For 13 crystals of three elements the calculated volumes per atom are given below. The calculations used MACE-MPA-0 and were run in MACE 0.3.16. The mean atomic masses were worked out from the formulas alone.

```
crystal	volume per atom (Å³)	mean atomic mass (u)
TiSi4C5 (Imm2)	11.12	22
ZrMo3N4 (P2/m)	10.67	54
MnCoP (Pnma)	11.27	48
GdAl8Fe4 (I4/mmm)	14.68	46
Sn4Te3Se (P4/mmm)	31.47	117
TiFe3N (Pm-3m)	10.75	46
K2AgI3 (P-3m1)	39.40	94
Pb2TeS (Pmm2)	32.58	144
Li4MgHg3 (Im-3m)	18.34	82
Fe9PtSn2 (Cmmm)	13.68	78
TiNbAl4 (F222)	16.75	41
In3AsN2 (Imm2)	19.49	75
MgCd7O8 (Pm)	16.36	59
```

Broadly, a higher mean atomic mass comes with a larger volume per atom in this table, although the pattern is not strict. Compare ZrMo3N4 and TiNbAl4: mean atomic mass 54 u and 41 u, volume per atom 10.67 Å³ and 16.75 Å³. Here the crystal with the higher mean atomic mass has the smaller volume per atom, against the trend.